The minimum direct gap, energy above the bulk, layer spacing and mean nearest-neighbour distance of sheets that contain selenium compared

Consider the 13 sheets that contain selenium in the table below, whose minimum direct gap, energy above the bulk, layer spacing and mean nearest-neighbour distance have been obtained from r2SCAN+D3(BJ) calculations run in VASP.

| crystal | form | minimum direct gap (eV) | energy above the bulk (J/m²) | layer spacing (Å) | mean nearest-neighbour distance (Å) |
|---|---|---|---|---|---|
| Pt4SeS7 | 2 layers | 1.4 | 0.447 | 5.20 | 2.3937 |
| W3Se2S4 | 2 layers | 1.5 | 0.486 | 6.36 | 2.4321 |
| W2MoSe3S3 | 2 layers | 1.5 | 0.457 | 6.43 | 2.4410 |
| GaSe | 4 layers | 1.7 | 0.265 | 8.04 | 2.4445 |
| PtSnSe2S2 | 2 layers | 1.5 | 0.349 | 5.78 | 2.4653 |
| TiSn2Se3S3 | 2 layers | 0.7 | 0.321 | 6.06 | 2.5271 |
| GaInSe2 | 4 layers | 0.9 | 0.275 | 8.26 | 2.5554 |
| HfSeS | 5 layers | 1.0 | 0.337 | 6.12 | 2.5766 |
| In6Se5S | 2 layers | 1.6 | 0.257 | 8.42 | 2.6141 |
| SnSe2 | 3 layers | 1.3 | 0.304 | 6.24 | 2.7086 |
| ScSb3Te2Se4 | 2 layers | 0.4 | 0.419 | 9.92 | 2.7865 |
| ScSbTe2Se | 2 layers | 0.5 | 0.395 | 10.04 | 2.8531 |
| BiSbSe3 | 3 layers | 0.5 | 0.325 | 9.74 | 2.8556 |

As a rule, though not without exceptions, a larger mean nearest-neighbour distance goes together with a smaller minimum direct gap in this table. One exception is In6Se5S compared with Pt4SeS7. Its mean nearest-neighbour distance of 2.6141 Å exceeds the 2.3937 Å of Pt4SeS7, while its minimum direct gap of 1.6 eV is larger than the 1.4 eV of Pt4SeS7. Likewise, SnSe2 has a larger mean nearest-neighbour distance than TiSn2Se3S3 (2.7086 Å versus 2.5271 Å), but its minimum direct gap is larger, with 1.3 eV for SnSe2 compared with 0.7 eV for TiSn2Se3S3. The minimum direct gap ranges from 0.4 eV for ScSb3Te2Se4 up to 1.7 eV for GaSe.